The table below lists the effective electron mass and effective hole mass of 10 crystals that contain phosphorus, as calculated with LDA in GPAW. Before these calculations, the structures were relaxed with a different method, PBE. The mean atomic mass requires no calculation of the kind described above, since it is fixed by the formula.

| crystal | structure | electron mass (mₑ) | hole mass (mₑ) | mean atomic mass (u) |
|---|---|---|---|---|
| MgSiP2 | I-42d | 0.35 | 0.33 | 28.6 |
| Al2Ga4As3P3 | Cm | 0.15 | 0.19 | 54.2 |
| BP | R-3m | 0.34 | 0.27 | 20.9 |
| Al4Sb2AsP | Fmm2 | 0.20 | 0.35 | 57.2 |
| Al5GaAs3P3 | P31m | 0.34 | 0.30 | 43.5 |
| Si2P2O | Cmc2_1 | 0.48 | 0.88 | 26.8 |
| AlGaInP3 | Imm2 | 0.11 | 0.21 | 50.7 |
| AlGa5P6 | P3m1 | 0.16 | 0.25 | 46.8 |
| Al2GaAs2P | P3m1 | 0.08 | 0.16 | 50.8 |
| InPS4 | I-4 | 0.41 | 0.90 | 45.7 |

On the whole, crystals with a larger effective electron mass also have a larger effective hole mass. One exception is BP. Its effective electron mass of 0.34 mₑ exceeds the 0.20 mₑ of Al4Sb2AsP, while its effective hole mass, at 0.27 mₑ, is smaller than that of Al4Sb2AsP, at 0.35 mₑ.